We report the formation energy and band gap of 7 crystals that contain sulfur, calculated at the PBEsol level with Quantum ESPRESSO.

| crystal | structure | formation energy (eV/atom) | band gap (eV) |
|---|---|---|---|
| Cu2S | P4_32_12 | -0.16 | 0.6 |
| ZnCu2GeS4 | Aem2 | -0.49 | 0.4 |
| Zn4Te2SeS | Pm | -0.51 | 0.3 |
| Pb7Se3S4 | R3m | -0.55 | 0.2 |
| Cs2SBrF6 | Fm-3m | -1.90 | 0.0 |
| HfSiS | P4/nmm | -1.27 | 0.0 |
| AlTlSeS | R3m | -0.74 | 0.0 |

Where the formation energy is higher, the band gap is usually larger too. Formation energies range from -1.90 eV/atom for Cs2SBrF6 to -0.16 eV/atom for Cu2S.